### Calculated elastic constant C13, Debye temperature and elastic constant C11 for crystals that contain molybdenum

For 10 crystals that contain molybdenum we have calculated the elastic constant C13, Debye temperature and elastic constant C11 with PET-MAD-S 1.6, and the runs were done in UPET. The results are tabulated below.

| crystal | structure | C13 (GPa) | elastic Debye temperature (K) | C11 (GPa) |
|---|---|---|---|---|
| MoO3 | P6/mmm | 35.5 | 688.06 | 339.37 |
| Al5AgWMo | P4/mmm | 75.7 | 479.66 | 229.60 |
| NbMo | CsCl type | 91.3 | 332.74 | 269.92 |
| VZn6Mo | P4/mmm | 98.9 | 424.59 | 203.60 |
| MoSi3C4 | P3m1 | 104.2 | 801.02 | 396.04 |
| VMoC | I-4m2 | 115.5 | 529.94 | 493.38 |
| TiNb2MoN4 | P3m1 | 138.0 | 732.16 | 456.94 |
| ZrMoN2 | R-3m | 196.3 | 464.64 | 358.07 |
| W3Mo2N5 | P-6m2 | 218.7 | 456.26 | 498.02 |
| W2MoN3 | P-62m | 229.7 | 460.47 | 505.80 |

On the whole, crystals with a higher elastic constant C13 also have a higher elastic constant C11. The tendency is not without exceptions. Compare VZn6Mo and MoO3. Although VZn6Mo has the higher elastic constant C13 (98.9 GPa, with 35.5 GPa for MoO3), its elastic constant C11 is lower, at 203.60 GPa against 339.37 GPa. Averaged over the 4 crystals that contain nitrogen, the elastic constant C13 is 195.7 GPa. For the remainder the average is 86.8 GPa.